### Gap between filled and empty levels and maximum atomic spin moment of phosphorus-doped crystals, calculated values

Calculated values of the gap between filled and empty levels and maximum atomic spin moment are reported here for 9 phosphorus-doped crystals. All calculations used HSE06@PBE as implemented in GPAW. All calculations start from geometries previously relaxed with PBEsol.

```
crystal  crystal structure                                                              defect  gap between filled and empty levels (eV)  max. spin moment of an atom (μB)
SiO2              P4_2/mnm                                           P-doped, cell of 24 atoms                                       2.2                             0.344
Si3GeO8               Cmmm                                           P-doped, cell of 24 atoms                                       2.2                             0.342
AlGaO3                  Cc                                           P-doped, cell of 40 atoms                                       2.4                             0.303
Ga2CdS4                I-4                                           P-doped, cell of 35 atoms                                       1.7                             0.282
K2Se                I4/mmm  P-doped, +1.5% biaxial strain in the (001) plane, cell of 24 atoms                                       1.3                             0.265
ZrO2              I4_1/amd                                           P-doped, cell of 30 atoms                                       1.9                             0.264
Cs3AlO3             P2_1/c                                           P-doped, cell of 28 atoms                                       1.5                             0.259
Al2O3                  R3m                                           P-doped, cell of 35 atoms                                       1.5                             0.250
Cs2S3               Cmc2_1                                           P-doped, cell of 30 atoms                                       1.5                             0.197
```

The maximum atomic spin moment ranges from 0.197 μB for P-doped Cs2S3 to 0.344 μB for P-doped SiO2. Crystals with a larger maximum atomic spin moment tend to have a larger gap between filled and empty levels as well. The tendency does not hold for P-doped K2Se compared with P-doped Cs3AlO3. Although the maximum atomic spin moment of P-doped K2Se is larger, 0.265 μB as opposed to 0.259 μB, its gap between filled and empty levels of 1.3 eV is smaller than the 1.5 eV of P-doped Cs3AlO3. A close agreement in maximum atomic spin moment between P-doped K2Se (0.265 μB) and P-doped ZrO2 (0.264 μB) is not reflected in their gap between filled and empty levels, which is 1.3 eV for P-doped K2Se and 1.9 eV for P-doped ZrO2. For the 6 crystals that contain oxygen, the maximum atomic spin moment averages 0.294 μB. The remaining crystals average 0.248 μB.